We ran PBEsol calculations in the unnamed code on 9 point defects in crystals that contain oxygen, and what you see in the table are the resulting maximum atomic spin moment and density of states near the Fermi level.

| crystal | crystal structure | defect | max. spin moment of an atom (μB) | DOS within 0.4 eV of the Fermi level (states/eV per atom) |
|---|---|---|---|---|
| LaNiO3 | R-3c | Y-doped, cell of 40 atoms | 0.000 | 0.40 |
| BaCu3O4 | Cmmm | In-doped, cell of 32 atoms | 0.381 | 0.29 |
| CaRuPb2O6 | R-3 | Pb vacancy, cell of 29 atoms | 0.694 | 0.42 |
| IrO2 | P4_2/mnm | Fe-doped, cell of 24 atoms | 0.907 | 0.48 |
| VO2 | rutile | 12.5% F | 1.028 | 0.48 |
| CoPdO2 | R-3m | Co-on-Pd antisite, cell of 28 atoms | 1.174 | 0.50 |
| VCrO3 | R3c | V vacancy, cell of 39 atoms | 2.103 | 0.45 |
| VMnO4 | Cmmm | 12.5% Ti | 2.287 | 0.40 |
| MnInO3 | P6_3/mmc | O vacancy (4-fold site), cell of 29 atoms | 3.268 | 0.19 |

Maximum atomic spin moment and density of states near the Fermi level don't seem to be connected in any clear way for these crystals. The density of states near the Fermi level spans from 0.19 states/eV per atom for the O vacancy in MnInO3 up to 0.50 states/eV per atom for the Co-on-Pd antisite in CoPdO2.